# Films that contain germanium: electron affinity, mean nearest-neighbour distance and ionisation energy

Here are electron affinity, mean nearest-neighbour distance and ionisation energy of 14 films that contain germanium. Every number comes from a PBEsol calculation in GPAW.

| crystal | crystal structure | film | electron affinity (eV) | mean nearest-neighbour distance (Å) | ionisation energy (eV) |
|---|---|---|---|---|---|
| MgGeAs2(110) | I-42d | 4.2 Å | 4.320 | 2.40 | 5.41 |
| Ge3Sn2Te3Se2(010) | Cm | 6.3 Å | 4.295 | 2.65 | 4.50 |
| CdGeP2(110) | I-42d | 10.1 Å | 4.493 | 2.36 | 5.40 |
| Ge4F(0001) | – | 13 Å, H-capped, F at the surface | 6.939 | 2.17 | 7.02 |
| BaPtGe(001) | P2_13 | 6.7 Å | 3.016 | 2.61 | 3.03 |
| GeTe(11-20) | R3m | 6.2 Å | 4.372 | 2.67 | 4.77 |
| SiGeO4(001) | P-42_1m | 11.1 Å | 5.498 | 1.81 | 6.43 |
| Sc2GeTe4(100) | I-4m2 | 8.7 Å | 4.212 | 2.79 | 4.68 |
| GeSnO4(001) | – | 8 Å, O at the surface | 6.321 | 1.89 | 7.32 |
| GeSe2(010) | Fdd2 | 15.7 Å | 4.508 | 2.38 | 5.83 |
| Ge5C(11-20) | P3m1 | 3.8 Å | 4.324 | 2.16 | 4.67 |
| HgGeSe2(100) | Pmn2_1 | 3.9 Å | 5.284 | 2.48 | 5.53 |
| SiGe3Cl(010) | – | 13 Å, H-capped, Cl at the surface | 5.603 | 2.31 | 5.79 |
| RbGeCl3(100) | P2_1/m | 21.9 Å | 2.168 | 2.52 | 5.79 |

There is a positive tendency between electron affinity and ionisation energy. Where the electron affinity is larger, the ionisation energy is mostly higher too. Ge5C(11-20) and RbGeCl3(100) do not fit the tendency. The electron affinity of Ge5C(11-20) is larger (4.324 eV against 2.168 eV), while its ionisation energy is lower (4.67 eV against 5.79 eV). Of all entries, GeSnO4(001) has the highest ionisation energy, at 7.32 eV. BaPtGe(001) has the lowest, at 3.03 eV.